The numbers below are calculated, not measured. They give volume per atom, formation energy and band gap for 9 crystals of space group P-1 that contain oxygen, from r2SCAN runs in the unnamed plane-wave code. The mean atomic mass isn't a calculated result. It follows from the formula.

| crystal | mean atomic mass (u) | volume per atom (Å³) | formation energy (eV/atom) | band gap (eV) |
|---|---|---|---|---|
| TaNb2WO8 | 56.5 | 11.57 | -2.564 | 0.0 |
| Ta2NbWO8 | 63.9 | 11.56 | -2.586 | 0.0 |
| NaLi3PbO4 | 35.0 | 11.06 | -1.671 | 1.9 |
| TaVO5 | 44.6 | 11.08 | -2.737 | 2.0 |
| KLi3PbO4 | 36.8 | 12.29 | -1.684 | 2.1 |
| SiGe2SnO8 | 35.0 | 9.55 | -2.030 | 2.7 |
| NbAlO4 | 30.6 | 12.08 | -2.985 | 3.2 |
| SrCaMg2O8 | 25.4 | 11.51 | -1.935 | 3.6 |
| Li4SeSO8 | 19.1 | 12.22 | -1.803 | 5.3 |

Of these crystals, 3 contain tantalum. Their mean band gap is 0.7 eV, against 3.1 eV for the rest. Crystals with a higher mean atomic mass mostly have a smaller band gap. It's a tendency, not a rule. The trend breaks for KLi3PbO4 and NaLi3PbO4. Their mean atomic masses are 36.8 u and 35.0 u, their band gaps 2.1 eV and 1.9 eV. So KLi3PbO4 has the higher mean atomic mass but a larger band gap.